Set: 12 crystals of space group P3m1 that contain carbon. Quantities: mean nearest-neighbour distance, formation energy and density of states near the Fermi level. Source: rVV10 calculations in the unnamed code. The mean atomic mass was not computed in these runs. It is set by the composition.

```json
[
  {"crystal": "Si2GeC3", "mean nearest-neighbour distance (Å)": 1.83, "mean atomic mass (u)": 27.47, "formation energy (eV/atom)": 0.4876, "DOS within 0.2 eV of the Fermi level (states/eV per atom)": 0.2},
  {"crystal": "Si2GeSnC2", "mean nearest-neighbour distance (Å)": 2.07, "mean atomic mass (u)": 45.26, "formation energy (eV/atom)": 0.0856, "DOS within 0.2 eV of the Fermi level (states/eV per atom)": 0.3},
  {"crystal": "GePb4C3", "mean nearest-neighbour distance (Å)": 2.40, "mean atomic mass (u)": 117.18, "formation energy (eV/atom)": 1.2320, "DOS within 0.2 eV of the Fermi level (states/eV per atom)": 0.3},
  {"crystal": "SiSn3C2", "mean nearest-neighbour distance (Å)": 2.16, "mean atomic mass (u)": 68.04, "formation energy (eV/atom)": 0.4345, "DOS within 0.2 eV of the Fermi level (states/eV per atom)": 0.3},
  {"crystal": "TiSi3SnC3", "mean nearest-neighbour distance (Å)": 2.04, "mean atomic mass (u)": 35.86, "formation energy (eV/atom)": 0.0418, "DOS within 0.2 eV of the Fermi level (states/eV per atom)": 0.3},
  {"crystal": "GePb5C4", "mean nearest-neighbour distance (Å)": 2.39, "mean atomic mass (u)": 115.67, "formation energy (eV/atom)": 1.2648, "DOS within 0.2 eV of the Fermi level (states/eV per atom)": 0.3},
  {"crystal": "TiC", "mean nearest-neighbour distance (Å)": 1.92, "mean atomic mass (u)": 29.94, "formation energy (eV/atom)": 0.2325, "DOS within 0.2 eV of the Fermi level (states/eV per atom)": 0.5},
  {"crystal": "Nb2Si3Sn2C3", "mean nearest-neighbour distance (Å)": 2.17, "mean atomic mass (u)": 54.35, "formation energy (eV/atom)": 0.3812, "DOS within 0.2 eV of the Fermi level (states/eV per atom)": 0.7},
  {"crystal": "Si4GeC3", "mean nearest-neighbour distance (Å)": 1.97, "mean atomic mass (u)": 27.63, "formation energy (eV/atom)": 0.0528, "DOS within 0.2 eV of the Fermi level (states/eV per atom)": 0.2},
  {"crystal": "Ti3GeSnC3", "mean nearest-neighbour distance (Å)": 2.16, "mean atomic mass (u)": 46.37, "formation energy (eV/atom)": -0.0455, "DOS within 0.2 eV of the Fermi level (states/eV per atom)": 0.6},
  {"crystal": "Si4Ge2SnC3", "mean nearest-neighbour distance (Å)": 2.12, "mean atomic mass (u)": 41.23, "formation energy (eV/atom)": 0.1307, "DOS within 0.2 eV of the Fermi level (states/eV per atom)": 0.2},
  {"crystal": "Si4Ge2PbC3", "mean nearest-neighbour distance (Å)": 2.12, "mean atomic mass (u)": 50.08, "formation energy (eV/atom)": 0.1588, "DOS within 0.2 eV of the Fermi level (states/eV per atom)": 0.2}
]
```

The mean nearest-neighbour distance is largest for GePb4C3 and smallest for Si2GeC3. The two values are 2.40 Å and 1.83 Å. In most cases, where the mean atomic mass is higher, the mean nearest-neighbour distance is larger. Compare Si2GeSnC2 and Si4Ge2SnC3. Si2GeSnC2 has the higher mean atomic mass, 45.26 u against 41.23 u. Its mean nearest-neighbour distance, 2.07 Å, is still smaller than the 2.12 Å of Si4Ge2SnC3.